# Results for crystals of space group R3: formation energy, lattice parameter a and net spin moment per atom

For each of 9 crystals of space group R3, the workflow calculated the formation energy, lattice parameter a and net spin moment per atom with PBEsol, using VASP. The results are collected in the following table.

| crystal | formation energy (eV/atom) | a (Å) | net moment per atom (μB) |
|---|---|---|---|
| VCr2AlSe6 | −0.61 | 6.2824 | 0.80 |
| ScFeBi2O6 | −1.85 | 5.6438 | 0.50 |
| InFeBi2O6 | −1.35 | 5.7088 | 0.50 |
| TaCr2AlSe6 | −0.58 | 6.3674 | 0.43 |
| NbCr2AlSe6 | −0.61 | 6.3558 | 0.40 |
| FeRuBiSbO6 | −1.13 | 5.5854 | 0.37 |
| V3MoO6 | −2.23 | 4.7562 | 0.31 |
| Ti2ZnNiO6 | −2.33 | 5.0356 | 0.20 |
| Sc2TiBiO6 | −2.83 | 5.4543 | 0.10 |

Among all entries, VCr2AlSe6 shows the largest net spin moment per atom and Sc2TiBiO6 the smallest net spin moment per atom, with values of 0.80 μB and 0.10 μB respectively. In general, a larger lattice parameter a goes along with a larger net spin moment per atom in these crystals, with some exceptions. The tendency does not hold for NbCr2AlSe6 and ScFeBi2O6. Here the crystal with the larger lattice parameter a is NbCr2AlSe6 (6.3558 Å against 5.6438 Å), but the net spin moment per atom of NbCr2AlSe6 (0.40 μB) is smaller than that of ScFeBi2O6 (0.50 μB). With one element stepping down its group through VCr2AlSe6 0.80 μB, NbCr2AlSe6 0.40 μB, TaCr2AlSe6 0.43 μB, the net spin moment per atom follows no single direction. The 3 crystals that contain selenium have a mean net spin moment per atom of 0.54 μB, while the remaining crystals average 0.33 μB.